Drude plasma energy and melting point for a set of crystals of two elements

The table below lists the Drude plasma energy and melting point of 6 crystals of two elements, which we calculate with PBEsol in VASP 6.6.1. Melting was simulated with a machine-learned potential, and the result corrected to PBEsol.

```
crystal  structure  Drude plasma energy (eV)  melting point (K)
LaAg     CsCl type                     5.234               1134
AlCo     CsCl type                     4.043               2207
BeAu2       I4/mmm                     8.440                829
SrHg     CsCl type                     5.167               1075
AlRh     CsCl type                     4.912               2638
BaHg     CsCl type                     5.094               1042
```

In most cases, a crystal with a higher melting point has a lower Drude plasma energy. The tendency does not hold for LaAg and BaHg. With 1134 K against 1042 K, LaAg has the higher melting point, yet its Drude plasma energy is higher: 5.234 eV against 5.094 eV. BeAu2 has the highest Drude plasma energy in the table, 8.440 eV, and AlCo has the lowest, 4.043 eV.